For 12 crystals that contain lead, the effective hole mass and effective electron mass were calculated with r2SCAN in VASP 6.6.1. The values are collected in the following table. Before these calculations, all structures were relaxed with PBE. The mean atomic mass requires no calculation, since it is determined by the formula alone.

| crystal | structure | mean atomic mass (u) | hole mass (mₑ) | electron mass (mₑ) |
|---|---|---|---|---|
| Si4PbC5 | R3m | 38.0 | 0.595 | 0.370 |
| HfTiPb2O6 | P4/mmm | 73.7 | 0.480 | 0.816 |
| SiPb2O4 | I4/mmm | 72.4 | 0.866 | 0.340 |
| PbAs2S4 | Pnma | 69.3 | 0.867 | 0.276 |
| PbZrO3 | Amm2 | 69.3 | 0.621 | 0.361 |
| Sc2PbTe4 | Pnma | 115.4 | 0.394 | 0.512 |
| TaPb2BiO6 | Fm-3m | 90.0 | 0.345 | 0.348 |
| MgCdPb2O6 | R3 | 64.7 | 2.462 | 0.162 |
| ZnPbTeSe | R3m | 119.8 | 0.578 | 0.228 |
| TiSnPb2O6 | Pmm2 | 67.7 | 0.639 | 0.604 |
| CdPb4Te2Se3 | Cm | 143.3 | 0.284 | 0.201 |
| Sc2SnPbO6 | R3 | 51.2 | 2.888 | 0.810 |

The mean atomic mass and the effective hole mass tend to move in opposite directions: where the mean atomic mass is higher, the effective hole mass is mostly smaller. The comparison of PbAs2S4 with Si4PbC5 departs from the trend: the mean atomic mass is 69.3 u for PbAs2S4 and 38.0 u for Si4PbC5, but the effective hole mass is 0.867 mₑ and 0.595 mₑ, so PbAs2S4 has the larger value.